# Calculated band gap, formation energy and mean nearest-neighbour distance of crystals that contain sulfur

Calculations with rVV10 in the unnamed code were made for 10 crystals that contain sulfur, and the band gap, formation energy and mean nearest-neighbour distance obtained from them are listed below. The mean atomic mass listed in the table followed from the formula alone, not from the calculations.

```
crystal             band gap (eV)  formation energy (eV/atom)  mean atomic mass (u)  mean nearest-neighbour distance (Å)
Hf3Se2S4 (P-3m1)             0.64                     −1.5563                  91.3                                 2.60
HfTeS (P3m1)                 0.00                     −1.2024                 112.7                                 2.72
HfMoS4 (P-6m2)               0.00                     −1.1492                  67.1                                 2.51
MgPbS2 (P-6m2)               0.00                     −0.8453                  73.9                                 2.56
Mo2TeS3 (P3m1)               0.16                     −0.7203                  69.3                                 2.50
NbFeSe2S2 (P-6m2)            0.00                     −0.6774                  61.8                                 2.47
CdSnSeS (P4/mmm)             0.00                     −0.5079                  85.5                                 2.87
Cd3Sn3Te3SeS2 (Cm)           0.00                     −0.4007                 101.6                                 2.92
SiSBr2 (C2/m)                0.00                     −0.2903                  55.0                                 2.28
HgPbS2 (P-6m2)               0.00                     −0.1711                 118.0                                 2.62
```

- The mean atomic mass and the mean nearest-neighbour distance went largely together: a higher mean atomic mass usually came with a larger mean nearest-neighbour distance.
- This did not hold for HgPbS2 and CdSnSeS. The mean atomic mass of HgPbS2 was higher (118.0 u against 85.5 u), while its mean nearest-neighbour distance was smaller (2.62 Å against 2.87 Å).
- The largest mean nearest-neighbour distance in the table was that of Cd3Sn3Te3SeS2, 2.92 Å, and the smallest was that of SiSBr2, 2.28 Å.